## Calculated estimated Vickers hardness, Poisson's ratio, longitudinal speed of sound and density of crystals of space group Cm

The table below lists the estimated Vickers hardness, Poisson's ratio, longitudinal speed of sound and density of 8 crystals of space group Cm, all calculated with MACE-MPA-0 in MACE.

```
crystal        estimated Vickers hardness (GPa)  Poisson's ratio  longitudinal speed of sound (km/s)  density (g/cm³)
GaIn5AsN5                                     6            0.327                                 4.9              6.4
Ga2In4SbAs2P3                                 4            0.307                                 4.3              4.9
B4SbAsP2                                     10            0.305                                 7.3              4.5
Al4In2Sb3As3                                  4            0.304                                 4.4              4.5
GaIn2AsP2                                     4            0.304                                 4.7              4.7
AlGa2As3                                      5            0.303                                 5.0              4.6
AlGa5AsP5                                     5            0.301                                 5.5              3.9
Al4GaSb5                                      4            0.293                                 4.5              4.4
```

There is a general tendency for the density to be higher in crystals whose Poisson's ratio is higher. This is not without exceptions. B4SbAsP2, whose Poisson's ratio of 0.305 is higher than that of GaIn2AsP2 (0.304), has a density of 4.5 g/cm³, which is lower than the 4.7 g/cm³ of GaIn2AsP2. At one end of the range stands GaIn5AsN5, whose density of 6.4 g/cm³ is the highest in the table, and at the other end AlGa5AsP5, with 3.9 g/cm³.